## Properties of crystals that contain aluminium: band gap and net spin moment per atom

Using VASP 6.6.1, the band gap and net spin moment per atom of 11 crystals that contain aluminium were calculated with rev-vdW-DF2. The results are tabulated below.

```
crystal     structure  band gap (eV)  net moment per atom (μB)
Cr3AlCl4O4       Amm2           0.84                     0.750
AlFeCl2O2        Pmm2           0.00                     0.677
AlFe3C          Pm-3m           0.00                     0.599
Ti2AlFeO6        Pmm2           0.00                     0.547
AlFeBi2O6        Pmm2           0.53                     0.500
CrAlCl2O2        Pmm2           1.04                     0.500
AlFeAs2O6        Pmm2           0.17                     0.500
AlCoBi2O6        Pmm2           0.17                     0.400
AlCoAs2O6        Pmm2           0.36                     0.400
AlCo               Cm           0.00                     0.074
La2AlCoO6      P4/mmm           0.00                     0.050
```

The net spin moment per atom and the band gap do not appear to be related in any clear way here. Averaged over the 4 crystals that contain cobalt, the net spin moment per atom is 0.231 μB. The remaining crystals average 0.582 μB. The net spin moment per atom is largest for Cr3AlCl4O4 and smallest for La2AlCoO6, with values of 0.750 μB and 0.050 μB respectively. It is not shown by these calculations whether all of the crystals can be made. Some are known only on paper.